# Computed effective hole mass, band gap and effective electron mass for a set of crystals of three elements

Calculations with PBE in FLEUR give the effective hole mass, band gap and effective electron mass of the 9 crystals of three elements listed below. The structures used here come from an earlier relaxation with LDA. The mean atomic mass is not a calculated result. It follows directly from the formula.

```
crystal      structure  hole mass (mₑ)  band gap (eV)  mean atomic mass (u)  electron mass (mₑ)
K3ICl2           P-6m2           0.997          3.565                    53               0.422
CdPbTe2           P3m1           0.424          0.648                   144               0.302
CdZnS2           P-4m2           0.341          1.598                    60               0.158
Li6MgCl8         Fm-3m           1.130          6.420                    23               0.428
HfPtSn    half-Heusler           0.411          0.958                   164               0.742
Zn3Te2Se          P3m1           0.209          0.792                    88               0.112
TiSiO4            Cmmm           1.786          1.145                    23               0.848
Mg2ZnO3          P-3m1           1.073          3.403                    27               0.326
PdAsP               Cc           0.579          0.498                    71               0.305
```

The effective hole mass ranges from 0.209 mₑ for Zn3Te2Se to 1.786 mₑ for TiSiO4. Crystals with a higher mean atomic mass mostly have a smaller effective hole mass. CdPbTe2 and CdZnS2 go against the tendency. With 144 u against 60 u, the mean atomic mass of CdPbTe2 is higher, while its effective hole mass, 0.424 mₑ, is larger than that of CdZnS2, 0.341 mₑ. HfPtSn and Zn3Te2Se also break the trend. The mean atomic mass of HfPtSn is higher (164 u vs. 88 u), but its effective hole mass is larger (0.411 mₑ vs. 0.209 mₑ).